We calculate the effective electron mass, band gap and formation energy of 8 crystals that contain sodium with PBEsol, running VASP, and collect the results in this table. We derive the mean atomic mass from the chemical formula, not from the calculations.

| crystal | mean atomic mass (u) | electron mass (mₑ) | band gap (eV) | formation energy (eV/atom) |
|---|---|---|---|---|
| RbNaO2 (Pmmn) | 35.11 | 0.93 | 1.7 | -1.041 |
| NaLi3Nb4N8 (R-3m) | 32.97 | 0.55 | 0.9 | -1.019 |
| K3Na2Cl5 (Immm) | 34.05 | 0.42 | 4.9 | -1.906 |
| NaPb2BiO6 (P4mm) | 74.24 | 0.29 | 0.3 | -1.048 |
| NaAuBr2 (R-3m) | 94.94 | 0.24 | 0.7 | -0.723 |
| K2Na3CuSb2 (R3m) | 56.78 | 0.16 | 0.7 | -0.345 |
| NaBiS2 (Cmmm) | 74.02 | 0.14 | 1.0 | -0.765 |
| NaLiBi2Te4 (I-4m2) | 119.79 | 0.06 | 0.3 | -0.478 |

The band gap and the mean atomic mass tend to move in opposite directions: a larger band gap usually comes with a lower mean atomic mass. RbNaO2 breaks the pattern relative to NaLi3Nb4N8. Its band gap is larger (1.7 eV against 0.9 eV), while its mean atomic mass is higher (35.11 u against 32.97 u). Some of these crystals exist only on paper, and the calculations do not show whether all of them can be made.